Change in volume per atom and distance to the site's neighbours for a set of point defects in crystals that contain hafnium

Values of change in volume per atom and distance to the site's neighbours were computed with PET-MAD-S 1.6 in UPET 0.3.1 for 6 point defects in crystals that contain hafnium. They are listed below.

```
crystal    crystal structure                     defect  change in volume (%)  mean distance to neighbours (Å)
ZrHfGe2S8               P422                    6.25% N                -1.940                            1.864
ZrHfCN                   R3m  W-doped, cell of 28 atoms                -1.141                            2.265
HfNb2CN2               P-3m1                   12.5% Zr                 0.820                            2.302
Zr3Hf2N5                R-3m                      20% O                 0.177                            2.343
Hf2HC                   R-3m  F-doped, cell of 28 atoms                 0.996                            2.405
Hf2Ir                 I4/mcm                     25% Ag                 0.793                            2.842
```

With 0.996 %, F-doped Hf2HC has the largest change in volume per atom in the table, while ZrHfGe2S8 with 6.25% N has the smallest, -1.940 %. Crystals with a larger change in volume per atom mostly also have a larger distance to the site's neighbours. One exception is HfNb2CN2 with 12.5% Zr. Its change in volume per atom is larger than that of Zr3Hf2N5 with 20% O (0.820 % against 0.177 %), but its distance to the site's neighbours, 2.302 Å, is smaller than that of Zr3Hf2N5 with 20% O, 2.343 Å. Averaged over the 3 crystals that contain zirconium, the change in volume per atom is -0.968 %, compared with 0.870 % for the remaining crystals.